This table presents the lattice parameter a, shear modulus and Poisson's ratio of 6 crystals of space group C222_1. The values were computed with GFN1-xTB using tblite 0.8.0. The calculations say nothing about whether all of these crystals can be prepared, and some of them have so far existed only on paper.

| crystal | a (Å) | shear modulus (GPa) | Poisson's ratio |
|---|---|---|---|
| Si3GeSnC5 | 4.539 | 115.55 | 0.247 |
| AlGa2AsP2 | 5.637 | 34.41 | 0.265 |
| AlGa2As3 | 5.701 | 28.60 | 0.292 |
| Si2Ge3Sn | 5.792 | 33.59 | 0.305 |
| AlGaIn3P5 | 5.820 | 29.80 | 0.316 |
| In3AsP2 | 6.002 | 21.20 | 0.347 |

Sorting the table by Poisson's ratio or by lattice parameter a gives the same order without exception.